## Density, volume per atom, formation energy and band gap across crystals that contain oxygen

Below are density, volume per atom, formation energy and band gap of 11 crystals that contain oxygen. The values come from PBE calculations run in SIESTA 5.4.2.

```
crystal,density (g/cm³),volume per atom (Å³),formation energy (eV/atom),band gap (eV)
Sr2ZrHfO6 (Pmna),6.358,14.13,-3.448,3.563
Y4Ti3SnO14 (R-3m),5.158,12.32,-3.186,3.023
La2YAlO6 (P3m1),5.744,14.16,-3.088,2.519
ScGaO3 (R-3),4.884,11.06,-2.688,4.185
NaLiTa2O6 (Fm-3m),6.493,12.48,-2.677,2.190
ScZn2Al3O8 (R-3m),4.380,10.42,-2.675,3.523
MgZnW2O8 (P2),7.090,11.42,-2.233,2.979
ReWO6 (P4/mmm),7.004,13.81,-1.927,0.000
SrRuO3 (cubic perovskite),6.300,12.48,-1.847,0.000
CsMoO3 (cubic perovskite),6.764,13.59,-1.833,0.000
Ba3MgP2O (P4/mmm),3.758,32.46,-1.347,0.549
```

The table shows formation energy falling as band gap rises. Crystals with a larger band gap mostly have a lower formation energy. Compare ScZn2Al3O8 and La2YAlO6: band gap is 3.523 eV and 2.519 eV, formation energy is -2.675 eV/atom and -3.088 eV/atom. So ScZn2Al3O8 has the larger band gap but the higher formation energy. Ba3MgP2O has the highest formation energy, -1.347 eV/atom. Sr2ZrHfO6 has the lowest, -3.448 eV/atom.